Values of density, mean nearest-neighbour distance and formation energy in crystals of space group Cmcm that contain phosphorus

We computed the density, mean nearest-neighbour distance and formation energy of 7 crystals of space group Cmcm that contain phosphorus at the PET-MAD-S 1.6 level in UPET 0.3.1, and the table gathers the values. We include the mean atomic mass for reference. It is obtained from the formula, not computed.

| crystal | mean atomic mass (u) | density (g/cm³) | mean nearest-neighbour distance (Å) | formation energy (eV/atom) |
|---|---|---|---|---|
| K4P3 | 35.6 | 2.0 | 2.84 | −0.527 |
| K4SbP2 | 48.6 | 2.4 | 3.02 | −0.503 |
| GaIn2P3 | 65.4 | 4.7 | 2.46 | −0.097 |
| Ca2AuP | 77.0 | 4.9 | 2.87 | −0.996 |
| Au2SiP2 | 96.8 | 8.2 | 2.29 | 0.173 |
| Sr2AuP | 100.8 | 5.4 | 3.03 | −0.975 |
| Au2PbP2 | 132.6 | 10.4 | 2.41 | −0.171 |

Of all the entries, Sr2AuP reaches the largest mean nearest-neighbour distance (3.03 Å), while Au2SiP2 has the smallest mean nearest-neighbour distance (2.29 Å). Crystals with a larger mean nearest-neighbour distance mostly show a lower formation energy, although not every pair need follow this. Compare K4SbP2 and K4P3. K4SbP2 has the larger mean nearest-neighbour distance, 3.02 Å against 2.84 Å, yet the formation energy of K4SbP2, at −0.503 eV/atom, is higher than the −0.527 eV/atom of K4P3. With a nearly equal mean nearest-neighbour distance (3.02 Å versus 3.03 Å), K4SbP2 and Sr2AuP still have a markedly different formation energy, −0.503 eV/atom versus −0.975 eV/atom.